## Values of band gap and volume per atom in crystals that contain aluminium

For 11 crystals that contain aluminium, we calculated the band gap and volume per atom with LDA+SOC, using the unnamed code. The results are collected in the table below.

```
crystal     structure  band gap (eV)  volume per atom (Å³)
Al2AsP           P3m1            1.5                 21.14
Al2SeS          P-6m2            1.0                 22.40
AlCu5Hg2         Fmmm            0.0                 13.33
AlCu3      Cu3Au type            0.0                 11.56
Al4SbAs3        P-43m            0.5                 23.76
Al4TeSe2S        P3m1            0.2                 24.52
ThAl2          P6/mmm            0.0                 22.29
Zn3Al      Cu3Au type            0.0                 14.17
Al2TeSe         P-6m2            0.6                 26.82
AlPt3          I4/mcm            0.0                 14.26
AlPd3          I4/mcm            0.0                 13.91
```

Of all the entries, Al2TeSe reaches the largest volume per atom (26.82 Å³), while AlCu3 has the smallest volume per atom (11.56 Å³). On the whole, the band gap rises with the volume per atom.

One departure concerns Al4TeSe2S and Al2AsP. With 24.52 Å³, Al4TeSe2S has a larger volume per atom than Al2AsP with 21.14 Å³, but its band gap is smaller: 0.2 eV compared with 1.5 eV. For Al2SeS and ThAl2 the volume per atom is nearly the same, 22.40 Å³ and 22.29 Å³, whereas the band gap differs clearly: 1.0 eV for Al2SeS and 0.0 eV for ThAl2.